Table of Poisson's ratio, maximum zone-centre phonon frequency without LO shift, longitudinal speed of sound and minimum optical phonon frequency for crystals of space group C2/m that contain oxygen

The table lists the Poisson's ratio, maximum zone-centre phonon frequency without LO shift, longitudinal speed of sound and minimum optical phonon frequency of 9 crystals of space group C2/m that contain oxygen. All values were calculated with PBEsol in VASP.

| crystal | Poisson's ratio | max. phonon at Γ, no LO shift (cm⁻¹) | longitudinal speed of sound (km/s) | min. optical phonon at Γ (cm⁻¹) |
|---|---|---|---|---|
| MgAs2O6 | 0.218 | 938 | 5.03 | 97 |
| ScGaO3 | 0.314 | 721 | 7.22 | 89 |
| Sr2PtSeO6 | 0.295 | 652 | 4.15 | 89 |
| MgGeO3 | 0.265 | 815 | 7.09 | 136 |
| Ga2Si2O7 | 0.352 | 1197 | 7.73 | 44 |
| AlInCu2O4 | 0.346 | 706 | 6.24 | 105 |
| PbGeO3 | 0.388 | 697 | 3.61 | 50 |
| Sr2PtSO6 | 0.287 | 739 | 4.43 | 106 |
| HfTiSn2O8 | 0.296 | 762 | 6.97 | 95 |

There is a trend between the maximum zone-centre phonon frequency without LO shift and the longitudinal speed of sound. Crystals with a higher maximum zone-centre phonon frequency without LO shift mostly show a higher longitudinal speed of sound. An exception is MgAs2O6. Its maximum zone-centre phonon frequency without LO shift of 938 cm⁻¹ is higher than the 721 cm⁻¹ of ScGaO3. Its longitudinal speed of sound of 5.03 km/s is lower than the 7.22 km/s of ScGaO3. Sr2PtSO6 and AlInCu2O4 also break the trend. Sr2PtSO6 has the higher maximum zone-centre phonon frequency without LO shift, 739 cm⁻¹ compared with 706 cm⁻¹. But its longitudinal speed of sound, 4.43 km/s, is lower than the 6.24 km/s of AlInCu2O4. Ga2Si2O7 has the highest longitudinal speed of sound in the table, 7.73 km/s. PbGeO3 has the lowest, 3.61 km/s. AlInCu2O4 and PbGeO3 match closely in maximum zone-centre phonon frequency without LO shift (706 cm⁻¹, 697 cm⁻¹). Yet the longitudinal speed of sound of AlInCu2O4 is 6.24 km/s, while that of PbGeO3 is 3.61 km/s.